Band gaps of crystals that contain sodium: calculated values

The table lists the band gaps of 15 crystals that contain sodium, which I calculated with PBE in GPAW 26.7.0. The crystal structures had been relaxed with PBEsol before these calculations. The mean atomic mass requires no calculation beyond the formula itself.

```
crystal           structure  band gap (eV)  mean atomic mass (u)
NaSr2AsI2             P-6m2            0.9                    88
NaSn2                  Fmmm            0.0                    87
NaAlTe2              I4/mcm            1.3                    76
NaPTeSe                P3m1            0.2                    65
NaLiTa2O6               R32            3.0                    49
Na2ZnPbO4            C222_1            0.9                    48
Na2TaNbO6            P4/mmm            1.7                    42
Na2TaNbO6                C2            3.9                    42
NaMoO3     cubic perovskite            0.0                    33
NaNbO3     cubic perovskite            1.7                    33
Na2TeH2O                 Pm            1.5                    32
Na2ClF               P4/mmm            5.3                    25
KNaF2                  R-3m            6.2                    25
NaPF6                 Fm-3m            7.0                    21
NaH               rock salt            3.9                    12
```

The 3 crystals that contain fluorine have a mean band gap of 6.2 eV, the others one of 1.6 eV. The band gap and the mean atomic mass tend to run against each other: a larger band gap mostly comes with a lower mean atomic mass. An exception to this tendency: NaAlTe2 has a band gap of 1.3 eV, above the 0.0 eV of NaMoO3, but its mean atomic mass (76 u) is higher than that of NaMoO3 (33 u).

PBE tends to give band gaps that are smaller than measured ones.